### Longitudinal speed of sound and density of crystals of space group C2/m

The table below lists the longitudinal speed of sound and density of 10 crystals of space group C2/m, all calculated with rigid-ion Morse in LAMMPS.

| crystal | longitudinal speed of sound (km/s) | density (g/cm³) |
|---|---|---|
| ZrSi2GeO8 | 9.71 | 5.00 |
| MgTiO3 | 7.34 | 3.50 |
| Sr3Ca2O5 | 5.86 | 4.51 |
| BaCa3O4 | 6.03 | 4.40 |
| Er2Si2O7 | 6.39 | 5.86 |
| Mg2SiGeO6 | 8.15 | 4.50 |
| Mg4SiSnO8 | 7.57 | 4.06 |
| Si3GeO8 | 10.37 | 4.58 |
| Mg6ZnO7 | 8.71 | 4.05 |
| Zr2TiSiO8 | 9.40 | 4.84 |

The longitudinal speed of sound ranges from 5.86 km/s for Sr3Ca2O5 to 10.37 km/s for Si3GeO8. The longitudinal speed of sound does not follow the density in any recognisable way here. Although the density is almost equal for Sr3Ca2O5 (4.51 g/cm³) and Si3GeO8 (4.58 g/cm³), the longitudinal speed of sound differs markedly, 5.86 km/s against 10.37 km/s. Taking the 3 crystals that contain germanium as one group and the rest as another, the mean longitudinal speed of sound comes to 9.41 km/s and 7.33 km/s.